Computed Fermi velocity and degree of spin polarisation near the Fermi level of crystals of two elements

This table holds calculated Fermi velocity and degree of spin polarisation near the Fermi level for 11 crystals of two elements. The calculations used AM05 and were run in VASP. I took the structures from an earlier relaxation with PBEsol. The mean atomic mass in the table is not a result of the calculations. It follows from the formula of each crystal.

<table>
<tr><th>crystal</th><th>structure</th><th>mean Fermi velocity (×10⁵ m/s)</th><th>mean atomic mass (u)</th><th>degree of spin polarisation (%)</th></tr>
<tr><td>HfV</td><td>WC type</td><td>2.4</td><td>115</td><td>44.53</td></tr>
<tr><td>Mn3Ge</td><td>Cu3Au type</td><td>1.9</td><td>59</td><td>61.18</td></tr>
<tr><td>TiCu</td><td>CsCl type</td><td>2.0</td><td>56</td><td>3.34</td></tr>
<tr><td>Co3Ir</td><td>Pmm2</td><td>2.7</td><td>92</td><td>7.64</td></tr>
<tr><td>CoPd</td><td>CsCl type</td><td>2.3</td><td>83</td><td>87.92</td></tr>
<tr><td>MnFe3</td><td>R-3m</td><td>2.6</td><td>56</td><td>51.97</td></tr>
<tr><td>Mn3Ga</td><td>Cu3Au type</td><td>2.0</td><td>59</td><td>47.87</td></tr>
<tr><td>TiCo3</td><td>Cu3Au type</td><td>2.3</td><td>56</td><td>45.79</td></tr>
<tr><td>FeCo</td><td>R-3m</td><td>2.7</td><td>57</td><td>36.57</td></tr>
<tr><td>Ni3Ir</td><td>Pmm2</td><td>1.8</td><td>92</td><td>39.94</td></tr>
<tr><td>FeCo</td><td>CsCl type</td><td>3.6</td><td>57</td><td>61.29</td></tr>
</table>

The highest degree of spin polarisation near the Fermi level in the table belongs to CoPd (87.92 %), the lowest to TiCu (3.34 %). There is no clear trend linking the Fermi velocity to the degree of spin polarisation near the Fermi level in these results.